The table below lists the formation energy and minimum direct gap of 13 crystals that contain titanium, calculated with rSCAN in GPAW. The mean atomic mass is listed for reference. It was not computed. It is fixed by the formula.

```
crystal           structure  mean atomic mass (u)  formation energy (eV/atom)  minimum direct gap (eV)
TiSeO          half-Heusler                 47.61                      -1.224                     0.80
TiSnBr6               Fm-3m                 80.75                      -1.141                     1.49
TiNiGe         half-Heusler                 59.73                      -0.750                     1.63
TiSnCl6               Fm-3m                 47.41                      -1.450                     1.68
PbTiO3     cubic perovskite                 60.61                      -2.506                     1.89
TiPtGe         half-Heusler                105.19                      -0.943                     1.95
TiO2                 rutile                 26.62                      -3.305                     2.20
SrTiAl2O6               R32                 28.54                      -3.063                     2.23
BaTiO3     cubic perovskite                 46.64                      -3.369                     2.27
SrTiO3     cubic perovskite                 36.70                      -3.443                     2.63
TiSnF6                Fm-3m                 35.07                      -3.160                     2.63
TiO2                 P3_121                 26.62                      -3.176                     3.98
TiO2                 P3_221                 26.62                      -3.176                     3.98
```

Now compare formation energy and minimum direct gap. Crystals with a higher formation energy mostly have a smaller minimum direct gap. This is a tendency, not a strict rule. Not every pair follows the trend. For TiSnF6 the formation energy is -3.160 eV/atom and the minimum direct gap is 2.63 eV. For TiO2 (rutile) they are -3.305 eV/atom and 2.20 eV. So TiSnF6 has the higher formation energy, but its minimum direct gap is larger.

Look also at TiO2 (P3_121) and BaTiO3. Here TiO2 (P3_121) has the higher formation energy of the two, with -3.176 eV/atom against -3.369 eV/atom. Still, its minimum direct gap of 3.98 eV is larger than the 2.27 eV found for BaTiO3. Compare two groups. Group one: the 8 crystals that contain oxygen, with a mean formation energy of -2.908 eV/atom. Group two: the rest, with -1.489 eV/atom. Now follow one group of the periodic table: TiSnF6 -3.160 eV/atom, TiSnCl6 -1.450 eV/atom, TiSnBr6 -1.141 eV/atom. Only one element changes, moving down the group. The formation energy rises at each step.